**Maximum atomic spin moment and volume per atom across crystals of space group Cmcm that contain carbon, computed values**

Each of the 11 crystals of space group Cmcm that contain carbon in the table was calculated with PBE in VASP, and the columns give the maximum atomic spin moment and volume per atom that came out.

```
crystal     max. spin moment of an atom (μB)  volume per atom (Å³)
Mn2IrC2                                  2.9                 10.47
VCr2C2                                   0.0                  9.25
Cr3AsC                                   1.2                 11.34
V3Co2Ni2C7                               0.0                  8.53
V3PC                                     0.0                 11.36
CoMo3BC2                                 0.0                 10.01
YFe2SiC                                  0.7                 13.19
CrCo2GeC                                 1.7                 10.86
Mn3Fe2SiC                                2.4                 10.28
Co3AsC                                   0.0                 10.48
Mn2RhC2                                  3.3                  9.89
```

For the 3 crystals that contain manganese, the maximum atomic spin moment averages 2.9 μB, compared with 0.4 μB for all the others. Knowing the maximum atomic spin moment of a crystal in this table tells you little about its volume per atom.